## Computed gap between filled and empty levels and distance to the site's neighbours of selected point defects in crystals that contain silicon

Calculated values of gap between filled and empty levels and distance to the site's neighbours for 6 point defects in crystals that contain silicon follow. Method: HSE06. Program: unnamed code.

```
crystal,crystal structure,defect,gap between filled and empty levels (eV),mean distance to neighbours (Å)
SiO2,C2/c,"Ge-doped, cell of 24 atoms",7.099,1.73
Mg2Si,antifluorite,"Sn-doped, cell of 48 atoms",0.492,2.85
HfSiC2,P-4m2,"B-doped, cell of 32 atoms",0.442,2.16
SiC,zinc blende,"Mg-doped, cell of 54 atoms",0.000,2.10
Zr3SiGe2N8,Imm2,"In-doped, cell of 28 atoms",0.000,2.24
Si,C2/m,2.08% Al,0.000,2.43
```

In this set, the distance to the site's neighbours is no guide to the gap between filled and empty levels.